Density, formation energy and volume per atom of crystals that contain gold, calculated values

Using SIESTA at the AM05 level, I obtained the density, formation energy and volume per atom of 17 crystals that contain gold, as listed below. The column of mean atomic mass needs no calculation, since the formula determines it.

```
crystal     structure  mean atomic mass (u)  density (g/cm³)  formation energy (eV/atom)  volume per atom (Å³)
InCd2AuSe4      I-42m                   107             6.29                       -0.35                 28.14
AuSbSe2          P3m1                   119             6.74                        0.19                 29.36
CsK3Au4         Im-3m                   130             6.81                       -0.12                 31.63
RbAu3PI          P3m1                   139             7.20                       -0.20                 32.05
RbAu3PBr         P3m1                   131             7.67                       -0.23                 28.42
AuHgGe8          C222                    98             8.28                        0.12                 19.62
In2Au2C3          R3m                    94             9.43                        1.43                 16.59
Sc4CuAu3        Im-3m                   104             9.51                       -0.66                 18.21
Sc3AuPt2        P-3m1                   120            11.21                       -1.07                 17.83
InAg9AuBi        P3m1                   124            11.30                        0.00                 18.27
Cd2CuAuPb2       F222                   150            11.39                        0.04                 21.86
InAg2Au         P-3m1                   132            11.91                        0.02                 18.39
Au3SnSb2         Cmmm                   159            11.98                        0.10                 22.02
AgAuPdSn       Pmn2_1                   132            12.62                       -0.23                 17.43
ZnCd3Au4         R-3m                   149            14.22                       -0.11                 17.38
GaAu5P         P4/mmm                   155            14.69                        0.07                 17.52
AuW3            Fm-3m                   187            19.38                        0.55                 16.03
```

The volume per atom and the density tend to move in opposite directions: where the volume per atom is larger, the density is mostly lower. The tendency does not hold for Au3SnSb2 and In2Au2C3: although the volume per atom of Au3SnSb2 (22.02 Å³) is larger than that of In2Au2C3 (16.59 Å³), the density of Au3SnSb2 (11.98 g/cm³) is higher than that of In2Au2C3 (9.43 g/cm³). Although the atoms of Au3SnSb2 take up more room, Au3SnSb2 is the denser of the two. The reason is that its mean atomic mass, 159 u, is higher than that of In2Au2C3, 94 u. Likewise, RbAu3PI has a larger volume per atom than InCd2AuSe4 (32.05 Å³ against 28.14 Å³), but I find its density to be higher: 7.20 g/cm³ against 6.29 g/cm³. I find RbAu3PI denser than InCd2AuSe4 despite its larger volume per atom. This follows from the heavier atoms of RbAu3PI, with a mean mass of 139 u compared with 107 u for InCd2AuSe4. I average the volume per atom separately: 26.00 Å³ for the 3 crystals that contain phosphorus, and 20.91 Å³ for the rest.